In this section I turn to 8 sheets that contain vanadium. Their work function, energy above the bulk and maximum atomic spin moment, as listed below, come from calculations with PBE+D3(BJ) that I carried out in VASP.

```
crystal            form  work function (eV)  energy above the bulk (J/m²)  max. spin moment of an atom (μB)
VOF            2 layers                 5.5                          0.42                              1.89
VSnSe3S    single layer                 5.4                          0.45                              0.94
VAlSe4     single layer                 5.5                          0.49                              0.19
VTeSe          4 layers                 4.8                          0.59                              0.86
TaVTe4     single layer                 4.5                          0.60                              1.37
NbVSe4         2 layers                 5.0                          0.61                              0.98
VTe2           4 layers                 4.6                          0.66                              0.69
VPtTe2Se2      2 layers                 4.6                          0.68                              0.95
```

The 4 crystals that contain tellurium have a mean work function of 4.6 eV, the others one of 5.3 eV. There is a tendency, though not a strict one, for the work function to decrease as the energy above the bulk increases. I note an exception in VTe2 and TaVTe4. Although VTe2 has a higher energy above the bulk (0.66 J/m²) than TaVTe4 (0.60 J/m²), its work function of 4.6 eV is larger than the 4.5 eV found for TaVTe4.